### Calculated Poisson's ratio and Young's modulus of crystals that contain aluminium

In this section I turn to 13 crystals that contain aluminium. Their Poisson's ratio and Young's modulus, as listed below, come from calculations with PET-OMat-S that I carried out in UPET.

```
crystal         structure  Poisson's ratio  Young's modulus (GPa)
CrAlMo4N6              R3             0.28                  416.4
Sc3Al2InN6             Cm             0.23                  314.9
TiAlWMo              P4mm             0.30                  204.4
ScAl2GaInN5            Cm             0.29                  197.9
AlRh            NiAs type             0.32                  173.8
AlOs2W            Heusler             0.39                  173.7
LiAl2Rh           Heusler             0.31                  133.8
Al2CoCu            Pmc2_1             0.33                  131.6
Al4NiCu3               R3             0.41                   67.1
Al2GaCd3As3Se3         Cm             0.29                   65.9
CaAlIn              P-4m2             0.24                   65.3
InAlSb2             P-4m2             0.28                   57.1
Al4SeS3                Pm             0.26                   44.6
```

The Young's modulus ranges from 44.6 GPa for Al4SeS3 to 416.4 GPa for CrAlMo4N6. I can see no clear relation between Young's modulus and Poisson's ratio in this table. Although the Young's modulus of Al4NiCu3 (67.1 GPa) is close to that of Al2GaCd3As3Se3 (65.9 GPa), their Poisson's ratios differ markedly, at 0.41 and 0.29. If I take only the 3 crystals that contain nitrogen, the mean Young's modulus comes to 309.7 GPa. The remaining crystals give a mean of 111.7 GPa.